Calculated mean nearest-neighbour distance and Fermi velocity for crystals of space group P4/mmm

The following table covers 8 crystals of space group P4/mmm. It shows their calculated mean nearest-neighbour distance and Fermi velocity, obtained with r2SCAN in VASP 6.6.1. The mean atomic mass is not a calculated result. It follows directly from the formula of each crystal.

```json
[
  {"crystal": "CuPt2W", "mean nearest-neighbour distance (Å)": 2.692, "mean Fermi velocity (×10⁵ m/s)": 6.134, "mean atomic mass (u)": 159.4},
  {"crystal": "ZnPbTeS", "mean nearest-neighbour distance (Å)": 2.869, "mean Fermi velocity (×10⁵ m/s)": 5.673, "mean atomic mass (u)": 108.1},
  {"crystal": "TaPtSi2", "mean nearest-neighbour distance (Å)": 2.667, "mean Fermi velocity (×10⁵ m/s)": 5.242, "mean atomic mass (u)": 108.0},
  {"crystal": "LiBi", "mean nearest-neighbour distance (Å)": 3.172, "mean Fermi velocity (×10⁵ m/s)": 13.924, "mean atomic mass (u)": 108.0},
  {"crystal": "HfGa2Ag", "mean nearest-neighbour distance (Å)": 2.864, "mean Fermi velocity (×10⁵ m/s)": 7.687, "mean atomic mass (u)": 106.5},
  {"crystal": "TaAlRu2", "mean nearest-neighbour distance (Å)": 2.659, "mean Fermi velocity (×10⁵ m/s)": 5.014, "mean atomic mass (u)": 102.5},
  {"crystal": "TaAlCo2", "mean nearest-neighbour distance (Å)": 2.503, "mean Fermi velocity (×10⁵ m/s)": 4.088, "mean atomic mass (u)": 81.4},
  {"crystal": "VMoC2", "mean nearest-neighbour distance (Å)": 2.129, "mean Fermi velocity (×10⁵ m/s)": 5.671, "mean atomic mass (u)": 42.7}
]
```

The highest Fermi velocity in this set belongs to LiBi, and the lowest Fermi velocity belongs to TaAlCo2. Their values are 13.924 ×10⁵ m/s and 4.088 ×10⁵ m/s. Most crystals with a larger mean nearest-neighbour distance also have a higher Fermi velocity. This is a tendency, not a strict rule.

TaAlRu2 and VMoC2 go against this tendency. TaAlRu2 has the larger mean nearest-neighbour distance of the two (2.659 Å and 2.129 Å), but its Fermi velocity of 5.014 ×10⁵ m/s is lower than that of VMoC2, which is 5.671 ×10⁵ m/s. The 3 crystals that contain tantalum have a mean Fermi velocity of 4.781 ×10⁵ m/s. For the rest, the mean is 7.818 ×10⁵ m/s.